The table collects LDA results from CP2K for the ionisation energy, band gap and electron affinity of 8 films that contain zinc. The calculations start from structures relaxed with PBE.

```
crystal          crystal structure   film  ionisation energy (eV)  band gap (eV)  electron affinity (eV)
ZnHg4Te5(100)                I-4m2  9.3 Å                     5.2           0.74                     4.4
ZnHg4S5(11-20)                 R3m  8.3 Å                     5.8           0.88                     5.0
MgZnCdO3(11-20)               P3m1  4.7 Å                     5.7           0.98                     4.7
ZnCdHgS3(11-20)               P3m1  8.2 Å                     6.0           1.31                     4.7
ZnCdSe2(11-20)                 R3m  8.4 Å                     5.8           1.43                     4.4
Zn4CdSe5(100)                I-4m2  6.2 Å                     5.7           1.56                     4.1
Zn4TeSeS2(010)                  Cm  8.1 Å                     5.8           1.93                     3.9
MgZnO2(11-20)                 P3m1  4.9 Å                     6.0           2.03                     3.9
```

The electron affinity and the band gap run in opposite directions, with a larger electron affinity generally going with a smaller band gap. Compared with ZnHg4Te5(100), MgZnCdO3(11-20) has a larger electron affinity (4.7 eV against 4.4 eV) but a larger band gap (0.98 eV against 0.74 eV), contrary to the trend.